Crystals that contain tantalum: density of states near the Fermi level and Fermi velocity

For 8 crystals that contain tantalum, density of states near the Fermi level and Fermi velocity were calculated with FLEUR at the LDA+SOC level, and the results are collected below. The crystal structures used here had been relaxed beforehand with PBEsol. Mean atomic masses were taken from the formulas, not from the calculations.

| crystal | DOS within 0.2 eV of the Fermi level (states/eV per atom) | mean atomic mass (u) | mean Fermi velocity (×10⁵ m/s) |
|---|---|---|---|
| TaB2 (P6/mmm) | 0.33 | 67.52 | 8.6 |
| TaW2 (I4/mmm) | 0.41 | 182.88 | 7.8 |
| TaW2 (CdI2 type) | 0.41 | 182.88 | 7.7 |
| TaSi2 (I4/mmm) | 0.28 | 79.04 | 7.3 |
| ZrTaN2 (P-3m1) | 0.41 | 75.05 | 4.8 |
| HfTaN2 (P-3m1) | 0.42 | 96.86 | 4.7 |
| TiTaN2 (P-3m1) | 0.57 | 64.21 | 3.4 |
| TaAgRu2 (Heusler) | 1.29 | 122.74 | 3.0 |

Ranked by density of states near the Fermi level, TaAgRu2 stands at the top with 1.29 states/eV per atom and TaSi2 at the bottom with 0.28 states/eV per atom. As a rule, a higher Fermi velocity goes along with a lower density of states near the Fermi level in this table. For TaW2 (I4/mmm) and TaSi2, things go the other way: TaW2 (I4/mmm) leads in Fermi velocity with 7.8 ×10⁵ m/s against 7.3 ×10⁵ m/s, but its density of states near the Fermi level is higher, at 0.41 states/eV per atom compared with 0.28 states/eV per atom. No steady trend in density of states near the Fermi level appears down the group in TiTaN2 0.57 states/eV per atom, ZrTaN2 0.41 states/eV per atom, HfTaN2 0.42 states/eV per atom.